Crystals of space group P4/mmm: computed elastic constant C13 and volume per atom

This table holds 13 crystals of space group P4/mmm. Its columns give the elastic constant C13 and volume per atom. All values came from PBEsol calculations in VASP.

\begin{tabular}{lrr}
\hline
crystal & C13 (GPa) & volume per atom (Å³) \\
\hline
PtWMo2 & 250.71 & 15.21 \\
AlFe3Co2 & 176.79 & 11.17 \\
HfCo2Si & 149.81 & 12.47 \\
TiSnPb2O6 & 112.29 & 12.81 \\
Zr2CO & 87.95 & 12.21 \\
CsNaNb2O6 & 83.38 & 13.01 \\
Sc2GaCo & 82.81 & 16.48 \\
BaSrHf2O6 & 80.59 & 14.04 \\
HgCdSe2 & 48.45 & 22.66 \\
HfTaSi2 & 41.09 & 17.51 \\
LiAgSe & 15.63 & 22.97 \\
SrCaPBr & 10.75 & 27.51 \\
RbIBr2 & -0.45 & 55.51 \\
\hline
\end{tabular}

PtWMo2 had the highest elastic constant C13 in the table, 250.71 GPa. RbIBr2 had the lowest, -0.45 GPa. Volume per atom and elastic constant C13 tended to move in opposite directions. A larger volume per atom usually came with a lower elastic constant C13. The tendency failed for PtWMo2 and Zr2CO. PtWMo2 had a larger volume per atom (15.21 Å³ against 12.21 Å³). But its elastic constant C13 of 250.71 GPa was higher than the 87.95 GPa of Zr2CO.